**Table of work function and density of states near the Fermi level for films with (110) faces**

The table lists 10 films with (110) faces with their work function and density of states near the Fermi level. Every value comes from my rSCAN calculations in GPAW. I should mention that the geometries were relaxed beforehand with PBEsol.

| crystal | crystal structure | film | work function (eV) | DOS within 0.2 eV of the Fermi level (states/eV per atom) |
|---|---|---|---|---|
| Ba3Sr(110) | Fm-3m | 6.8 Å | 2.5 | 1.44 |
| Hf(110) | fcc | 14.0 Å | 3.4 | 1.20 |
| Ta2Au(110) | – | 14 Å, Au at the surface | 4.3 | 0.94 |
| NiMo(110) | P4/mmm | 9.2 Å | 4.4 | 0.92 |
| BeCo(110) | CsCl type | 10.9 Å | 5.0 | 0.84 |
| Fe2CoPt(110) | Pmmm | 8.5 Å | 4.9 | 0.58 |
| CoSi2(110) | fluorite | 9.4 Å | 5.1 | 0.54 |
| WMoSi4(110) | Cmme | 5.9 Å | 5.0 | 0.52 |
| InP(110) | rock salt | 9.7 Å | 4.8 | 0.46 |
| Si(110) | I4_1/amd | 21.9 Å | 4.9 | 0.36 |

I see a general trend: a higher density of states near the Fermi level usually comes with a smaller work function. An exception I noticed is BeCo(110): its density of states near the Fermi level of 0.84 states/eV per atom is above the 0.46 states/eV per atom of InP(110), but its work function, 5.0 eV, is larger than the 4.8 eV I get for InP(110).